For this sheet I ran PBEsol calculations in GPAW on 12 crystals of space group P-3m1. The table gives the resulting volumes per atom. I obtained the mean atomic mass from the formula of each crystal, not from the calculations.

```
crystal,volume per atom (Å³),mean atomic mass (u)
TiAl2W3C2,13.12,84.7
Sb2O3,13.86,58.3
Ba3SrTa2O9,15.44,67.0
VWN2,9.24,65.7
In8Cu5Au3,19.58,114.2
In2Au2Pd,20.04,146.0
Cu2AuSn3,19.65,113.4
CaPb2Bi2,34.69,174.5
LiGaSe2,18.91,58.7
WMoN2,9.85,77.0
Cd3Se2S,21.31,87.9
LiInB2C2,9.89,27.9
```

- I find the largest volume per atom for CaPb2Bi2 (34.69 Å³) and the smallest for VWN2 (9.24 Å³).
- In most cases, the crystal with the larger volume per atom also has the higher mean atomic mass.
- Not every pair follows this. For Sb2O3 the volume per atom is 13.86 Å³ and for WMoN2 it is 9.85 Å³, so Sb2O3 has the larger volume per atom, yet the mean atomic mass of Sb2O3, 58.3 u, is lower than that of WMoN2, 77.0 u.
- Averaged over the 3 crystals that contain tungsten, the volume per atom is 10.74 Å³. The remaining crystals average 19.26 Å³.